## Point defects in crystals that contain zinc and their calculated gap between filled and empty levels and maximum shift of a host atom

What you see in the table are the gap between filled and empty levels and maximum shift of a host atom of 14 point defects in crystals that contain zinc, calculated with r2SCAN using the unnamed plane-wave code.

```
crystal        crystal structure                                                      defect  gap between filled and empty levels (eV)  max. shift of a host atom (Å)
NaZnAs                    P4/nmm                           Zn interstitial, cell of 25 atoms                                      0.00                          0.339
ZnSnAsP                       Cc                          P-on-Sn antisite, cell of 32 atoms                                      0.00                          0.246
Zn2BeTeSe2                  P3m1                                Te vacancy, cell of 23 atoms                                      1.94                          1.418
ZnBe5O6                       Cm                            O interstitial, cell of 37 atoms                                      5.15                          0.662
Mg3Zn2O5                  I4/mmm           Zn-on-Mg antisite (site 2 of 2), cell of 50 atoms                                      2.82                          0.025
MgZnO2                      C2/m                  Zn vacancy (site 1 of 2), cell of 23 atoms                                      0.00                          0.131
ZnHg2Te3                      Cm                  Te vacancy (site 4 of 6), cell of 23 atoms                                      0.77                          3.211
Ca3Zn2Cu2P4                P-3m1  Zn-on-Ca antisite (next to 6 Cu and 6 P), cell of 33 atoms                                      0.00                          0.142
Mg2Zn5O7                     R3m           Zn-on-Mg antisite (site 1 of 2), cell of 42 atoms                                      1.44                          0.028
MgZn4Se4S                    R3m                  Se vacancy (site 1 of 4), cell of 29 atoms                                      1.76                          0.397
Li2ZnSeO                  P4/mmm                         Se-on-Zn antisite, cell of 40 atoms                                      0.33                          0.365
Zn3Hg3Te2Se3S               P31m                           Hg interstitial, cell of 37 atoms                                      0.28                          0.713
ZnCd6Se3S4                   R3m                  Se vacancy (site 3 of 3), cell of 41 atoms                                      1.23                          0.516
ZnCr2O4                 I4_1/amd                                Cr vacancy, cell of 27 atoms                                      0.33                          0.235
```

The maximum shift of a host atom spans from 0.025 Å for the Zn-on-Mg antisite in Mg3Zn2O5 up to 3.211 Å for the Te vacancy in ZnHg2Te3. Sorting by gap between filled and empty levels tells you little about the maximum shift of a host atom. The two don't follow each other in any obvious way in this set.